Minimum direct gaps of crystals of two elements, calculated values

I computed the minimum direct gaps for 14 crystals of two elements with PBE0, using VASP, and collect the results in the following table. All structures were first relaxed with PBEsol, and I used them as they were. I did not calculate the mean atomic mass. It is fixed by the chemical formula alone.

\begin{tabular}{lrrr}
\hline
crystal & structure & minimum direct gap (eV) & mean atomic mass (u) \\
\hline
TiO2 & Fd-3m & 5.69 & 26.62 \\
PbSe & rock salt & 1.35 & 143.09 \\
LiCl & rock salt & 8.72 & 21.20 \\
PdO & P4\_2/mmc & 1.67 & 61.21 \\
FeSe2 & Pnnm & 2.81 & 71.26 \\
Mg3Sb2 & P-3m1 & 2.45 & 63.29 \\
CuI & wurtzite & 3.44 & 95.22 \\
Mg3P2 & P-3m1 & 3.31 & 26.97 \\
GaP & wurtzite & 2.91 & 50.35 \\
Sc2O3 & P-3m1 & 6.45 & 27.58 \\
CdO & rock salt & 2.95 & 64.20 \\
Ge3N4 & P6\_3/m & 4.43 & 39.13 \\
Hf3N4 & Fd-3m & 2.79 & 84.50 \\
SnO2 & P3\_121 & 4.08 & 50.24 \\
\hline
\end{tabular}

Crystals with a higher mean atomic mass mostly have a smaller minimum direct gap. I note an exception in CuI and PdO: CuI has the higher mean atomic mass (95.22 u, against 61.21 u for PdO), while its minimum direct gap of 3.44 eV is larger than the 1.67 eV of PdO. The minimum direct gap ranges from 1.35 eV for PbSe up to 8.72 eV for LiCl.